Crystals of two elements, density of states near the Fermi level and Fermi velocity

Here are 11 crystals of two elements. Their density of states near the Fermi level and Fermi velocity were calculated with vdW-DF-cx in SIESTA. The crystal structures used here were relaxed with PBEsol first. The mean atomic mass needs no calculation, just the formula.

\begin{tabular}{lrrr}
\hline
crystal & DOS within 0.2 eV of the Fermi level (states/eV per atom) & mean Fermi velocity (×10⁵ m/s) & mean atomic mass (u) \\
\hline
Al3Ag (I4/mmm) & 0.3 & 13.4 & 47.2 \\
AlCu (WC type) & 0.2 & 8.6 & 45.3 \\
CaGa (Cmcm) & 0.4 & 5.5 & 54.9 \\
TiAl3 (I4/mmm) & 0.4 & 4.7 & 32.2 \\
TiAl2 (fluorite) & 0.6 & 4.2 & 33.9 \\
CoIr (R-3m) & 1.4 & 4.0 & 125.6 \\
NiMo (P4/mmm) & 1.1 & 3.8 & 77.3 \\
VPt3 (I4/mmm) & 0.9 & 3.1 & 159.0 \\
Co3Ru (R-3m) & 1.3 & 3.1 & 69.5 \\
FeNi (P4/nmm) & 1.0 & 3.0 & 57.3 \\
Hf3Zn (Pmm2) & 0.9 & 2.2 & 150.2 \\
\hline
\end{tabular}

The density of states near the Fermi level and the Fermi velocity tend to move in opposite directions: higher density of states near the Fermi level, lower Fermi velocity. CoIr and Hf3Zn go against this: CoIr has the higher density of states near the Fermi level (1.4 states/eV per atom vs 0.9 states/eV per atom), yet its Fermi velocity is higher (4.0 ×10⁵ m/s vs 2.2 ×10⁵ m/s).